Table of outward shift of the neighbours, defect formation energy and maximum shift of a host atom for point defects in crystals that contain titanium

Calculations with PET-MAD-S 1.6 in UPET gave the outward shift of the neighbours, defect formation energy and maximum shift of a host atom shown below for 18 point defects in crystals that contain titanium.

| crystal | crystal structure | defect | mean outward shift of neighbours (Å) | defect formation energy (eV) | max. shift of a host atom (Å) |
|---|---|---|---|---|---|
| ZrTi3P2Te4 | – | Ti vacancy (site 2 of 3), sheet, cell of 19 atoms | 0.10 | 3.527 | 0.5 |
| ZrTiPTe2 | – | Te vacancy (next to 3 Ti), sheet, cell of 34 atoms | 0.21 | 1.801 | 0.2 |
| TiReGe | P-62m | Ge-on-Ti antisite, cell of 27 atoms | 0.00 | 3.312 | 0.2 |
| TiW | Cmmm | W vacancy, cell of 31 atoms | −0.06 | 3.545 | 0.1 |
| ZrTiN2 | R-3m | Zr vacancy, cell of 27 atoms | 0.04 | 2.587 | 0.1 |
| HfTi5N6 | P-3m1 | Ti vacancy (site 1 of 3), cell of 47 atoms | 0.07 | 3.423 | 0.1 |
| Ti2NbAl5 | Pmm2 | Nb-on-Al antisite (site 2 of 5), cell of 32 atoms | 0.00 | 0.991 | 0.1 |
| Ti2TaAl8Ru | Amm2 | Al-on-Ti antisite (site 1 of 2), cell of 36 atoms | −0.01 | 1.835 | 0.1 |
| ZrTiSi2 | Pmc2_1 | Ti vacancy, cell of 31 atoms | −0.02 | 3.220 | 0.1 |
| LaTiGe2 | Cmcm | Ti vacancy, cell of 31 atoms | −0.02 | 1.636 | 0.1 |
| Ti5Re24 | I-43m | Re-on-Ti antisite (next to 12 Re and 4 Ti), cell of 29 atoms | −0.01 | 0.181 | 0.0 |
| HfTi2N3 | P-3m1 | N vacancy (next to 3 Hf and 3 Ti), cell of 23 atoms | 0.01 | 3.093 | 0.0 |
| TiN | rock salt | N vacancy, cell of 53 atoms | 0.04 | −1.445 | 0.0 |
| HfTiCN | R3m | Hf-on-Ti antisite, cell of 28 atoms | 0.04 | −0.012 | 0.0 |
| Ti2AlGa | Pmmm | Ga vacancy, cell of 31 atoms | −0.02 | 2.929 | 0.0 |
| Ti3CN2 | Immm | N-on-C antisite, cell of 30 atoms | 0.03 | −1.745 | 0.0 |
| TiNbAlC | P-3m1 | Nb-on-Ti antisite, cell of 32 atoms | 0.01 | 0.213 | 0.0 |
| Ti5CN4 | R-3m | N-on-C antisite, cell of 40 atoms | 0.01 | −1.780 | 0.0 |

Most crystals with a higher defect formation energy also show a larger maximum shift of a host atom. The tendency does not hold for the N vacancy in HfTi2N3 and the Nb-on-Al antisite in Ti2NbAl5. Although the N vacancy in HfTi2N3 has the higher defect formation energy, 3.093 eV against 0.991 eV, its maximum shift of a host atom of 0.0 Å is smaller than the 0.1 Å of the Nb-on-Al antisite in Ti2NbAl5. The W vacancy in TiW also runs against the tendency. Its defect formation energy is higher than that of the Te vacancy in ZrTiPTe2 (3.545 eV against 1.801 eV), yet its maximum shift of a host atom is smaller than that of the Te vacancy in ZrTiPTe2 (0.1 Å against 0.2 Å). Each defect is neutral, and its energy is taken with respect to the pure elements as the source or sink of atoms.